Summary of elastic constant C13, Young's modulus and elastic constant C11 across crystals of space group P-6 that contain nitrogen

The table below gives the elastic constant C13, Young's modulus and elastic constant C11 of 10 crystals of space group P-6 that contain nitrogen, all calculated with PET-MAD-S 1.6 in UPET 0.3.1.

```
crystal,C13 (GPa),Young's modulus (GPa),C11 (GPa)
Ge3Sn3P5N3,16.9,71.85,82.2
Ge3Sn3P6N2,21.9,69.24,84.2
Ge3Sn3P2N6,41.7,106.30,136.2
Ge3Sn3N8,48.8,139.70,174.9
ZrTaN2,125.4,362.66,402.4
ZrWN2,171.1,385.39,450.4
HfWN2,161.7,402.99,457.9
TaNbVN3,110.5,394.81,463.0
Ta5VN6,111.4,407.71,468.8
TaNb2V3N6,138.2,465.59,543.7
```

The Young's modulus ranges from 69.24 GPa for Ge3Sn3P6N2 up to 465.59 GPa for TaNb2V3N6. The table suggests that the elastic constant C11 tends to be higher in crystals whose Young's modulus is higher, at least as a rule.

Ge3Sn3P5N3 goes against this: its Young's modulus is higher than that of Ge3Sn3P6N2 (71.85 GPa against 69.24 GPa), yet its elastic constant C11 is lower (82.2 GPa against 84.2 GPa). The mean Young's modulus is 96.77 GPa for the 4 crystals that contain germanium and 403.19 GPa for all the others.